Calculations with PET-OMAD-S in UPET supply the elastic constant C33, density and volume per atom of 13 crystals of space group P4/mmm that contain tellurium, and the table collects the results.

```
crystal      C33 (GPa)  density (g/cm³)  volume per atom (Å³)
Li2Mg3As2Te       65.0             3.77                20.040
Zn2Sn2TeSe3      104.8             6.48                23.453
NaGaTeSe         110.1             5.27                23.561
Zn3SnTe4         111.7             6.91                24.774
Ge2Sn2TeSe3      123.9             6.16                25.177
Pb4Te2SeS        125.1             8.12                30.550
CdSnTeSe         128.7             6.84                26.581
GeSnTe2          134.7             6.54                28.346
GeSnTeSe         148.9             6.24                26.459
PtPbTeSe         180.0            10.59                23.876
CdPtTeSe         191.5             9.84                21.677
HgPtTeSe         202.0            11.46                21.817
ZnPtTeSe         205.1             9.69                20.016
```

If we order the crystals by density, we see that those with a higher density mostly also have a higher elastic constant C33, though not in every case. Zn3SnTe4 and GeSnTeSe run against this tendency. Zn3SnTe4 has the higher density (6.91 g/cm³ against 6.24 g/cm³), while its elastic constant C33 of 111.7 GPa is lower than the 148.9 GPa of GeSnTeSe.